Crystals that contain oxygen: effective hole mass and band gap

VASP was used to calculate effective hole mass and band gap at the r2SCAN level for 7 crystals that contain oxygen, and the table reports the values obtained. Atomic positions and cell parameters were taken from a preceding PBEsol relaxation.

| crystal | structure | hole mass (mₑ) | band gap (eV) |
|---|---|---|---|
| Lu2TaNbSi4O16 | P-4m2 | 2.463 | 3.3 |
| ZrTiO4 | Cmmm | 1.933 | 2.5 |
| HfO2 | rutile | 1.931 | 4.5 |
| Hf2GeSnO8 | Immm | 1.653 | 2.7 |
| VAlO4 | I4_1/a | 1.540 | 2.2 |
| Sr4ZrTi3O12 | Pmmm | 1.300 | 2.5 |
| Ca2TiMnO6 | Fm-3m | 1.109 | 1.7 |

Band gap ranges from 1.7 eV for Ca2TiMnO6 to 4.5 eV for HfO2. In general, where the band gap is larger, the effective hole mass is larger too. Compare Hf2GeSnO8 (band gap 2.7 eV, effective hole mass 1.653 mₑ) with ZrTiO4 (band gap 2.5 eV, effective hole mass 1.933 mₑ). Here the crystal with the larger band gap has the smaller effective hole mass.